Point defects in crystals that contain bromine: maximum atomic spin moment and gap between filled and empty levels

For 7 point defects in crystals that contain bromine, we calculated maximum atomic spin moment and gap between filled and empty levels with PBEsol in CP2K. The results are in the table. All crystal structures had been relaxed with r2SCAN before these calculations.

```
crystal	crystal structure	defect	max. spin moment of an atom (μB)	gap between filled and empty levels (eV)
K2BrCl	R-3m	S-doped, cell of 28 atoms	0.95	0.28
Cs3RbBr4	Im-3m	Se-doped, cell of 32 atoms	0.91	0.00
KZn2BBr2O3	R32	Sb-doped, cell of 63 atoms	0.91	0.00
BaBr2	Pnma	Se-doped, cell of 24 atoms	0.89	0.58
LaBr3	P6_3/m	Se-doped, cell of 24 atoms	0.80	0.48
LiBr	wurtzite	Br interstitial, cell of 37 atoms	0.43	0.57
Sr3AsBr3	Pm-3m	Br-on-As antisite, cell of 28 atoms	0.00	0.00
```

Knowing the maximum atomic spin moment of a crystal here does not tell much about its gap between filled and empty levels.